# Computed density, volume per atom and band gap for crystals of space group P1

The table below holds the density, volume per atom and band gap of 9 crystals of space group P1. All values were calculated with PBEsol in VASP.

```
crystal         density (g/cm³)  volume per atom (Å³)  band gap (eV)
Al3Ga2In6BSb12             5.38                 30.65           0.00
NaLi3VInO6                 3.47                 12.19           2.73
LiAg3C2O6                  5.23                 11.91           0.91
Fe4SbAs3S4                 6.69                 14.44           0.70
K8TiPbO8                   3.26                 19.69           1.91
CdCu2GeS4                  4.71                 19.41           0.25
Li4H4SeSO10                2.35                 10.70           4.29
GaInSb2                    5.63                 31.56           0.00
Te5Se                      6.49                 30.59           0.00
```

As a tendency, crystals whose density is higher have a smaller band gap. An exception is Fe4SbAs3S4: its density is higher than that of Al3Ga2In6BSb12 (6.69 g/cm³ against 5.38 g/cm³), yet its band gap is larger (0.70 eV against 0.00 eV). No crystal in the table exceeds the density of Fe4SbAs3S4 (6.69 g/cm³), and none falls below that of Li4H4SeSO10 (2.35 g/cm³).

With PBEsol, calculated band gaps usually fall below measured values. These calculations say nothing about whether all the crystals can be made. Some of them exist only on paper.